**Formation energy and mean nearest-neighbour distance of crystals of two elements**

Listed below are 9 crystals of two elements together with their formation energy and mean nearest-neighbour distance, each obtained from a revPBE calculation in SIESTA.

```
crystal  structure  formation energy (eV/atom)  mean nearest-neighbour distance (Å)
TiO2        P3_121                     -3.0412                                 1.83
V3N5          Cmcm                     -0.6678                                 1.86
SrO2      I4_1/amd                     -1.2298                                 2.16
Hf2N        rutile                     -1.2347                                 2.25
BeSe      wurtzite                     -0.7111                                 2.25
InNi2     P6_3/mmc                      0.0325                                 2.57
NbRe2    CdI2 type                      0.1226                                 2.73
Ti2W3       I4/mmm                      0.0098                                 2.75
Na2Au       I4/mcm                     -0.2733                                 3.05
```

At 0.1226 eV/atom, the formation energy of NbRe2 exceeds that of every other entry, and at -3.0412 eV/atom, the formation energy of TiO2 is below all the rest. The mean nearest-neighbour distance and the formation energy broadly rise together: entries whose mean nearest-neighbour distance is larger mostly have a formation energy that is higher too. Hf2N and V3N5 illustrate an exception: the mean nearest-neighbour distance of Hf2N (2.25 Å) is larger than that of V3N5 (1.86 Å), but the formation energy of Hf2N (-1.2347 eV/atom) is lower than that of V3N5 (-0.6678 eV/atom). TiO2 and V3N5 have almost the same mean nearest-neighbour distance (1.83 Å and 1.86 Å) but a clearly different formation energy (-3.0412 eV/atom and -0.6678 eV/atom).